## Band gaps for a set of crystals with the zinc-blende structure

Here we give the band gaps of 10 crystals with the zinc-blende structure. The values come from PBEsol calculations in PySCF. The atomic positions and cells had been relaxed with PBE before these runs. Unlike the other columns, the mean atomic mass follows directly from the formula.

```
crystal  mean atomic mass (u)  band gap (eV)
InSb                   118.29          0.000
HfN                     96.25          0.000
CdSe                    95.69          0.330
PdGe                    89.53          0.000
SiSn                    73.40          0.447
GaAs                    72.32          0.000
CdS                     72.23          0.875
RuSi                    64.58          0.297
GeC                     42.32          1.657
BP                      20.89          1.242
```

Crystals with a larger band gap mostly have a lower mean atomic mass. There are exceptions. GaAs and CdSe are a counterexample. With 0.330 eV against 0.000 eV, CdSe has the larger band gap. But its mean atomic mass is higher: 95.69 u, against 72.32 u for GaAs.

Band gaps calculated with PBEsol are usually smaller than measured ones.